## Lattice parameter b, band gap and lattice parameter a for a set of crystals of space group I2_12_12_1 that contain phosphorus

Below are lattice parameter b, band gap and lattice parameter a of 8 crystals of space group I2_12_12_1 that contain phosphorus, calculated with LDA using SIESTA. The mean atomic mass is not a calculated result. It follows from the formula.

| crystal | b (Å) | mean atomic mass (u) | band gap (eV) | a (Å) |
|---|---|---|---|---|
| In4As3P | 6.0107 | 89.38 | 0.000 | 6.0098 |
| InAgPBr | 6.2282 | 83.39 | 0.445 | 5.9384 |
| CdSnAsP | 5.9847 | 84.25 | 0.000 | 5.9187 |
| ZnPbAsP | 5.8116 | 94.62 | 0.000 | 5.7618 |
| MgSiAsP | 5.8453 | 39.57 | 1.163 | 5.7511 |
| InCuPI | 5.9695 | 84.06 | 0.166 | 5.6893 |
| ZnSnAsP | 5.7304 | 72.50 | 0.349 | 5.6891 |
| CdSiAsP | 5.7397 | 61.60 | 1.182 | 5.6601 |

As a rule, the entries with a higher mean atomic mass are those with a smaller band gap. InAgPBr and ZnSnAsP go against this: InAgPBr has the higher mean atomic mass of the two (83.39 u against 72.50 u), yet its band gap is larger, 0.445 eV against 0.349 eV.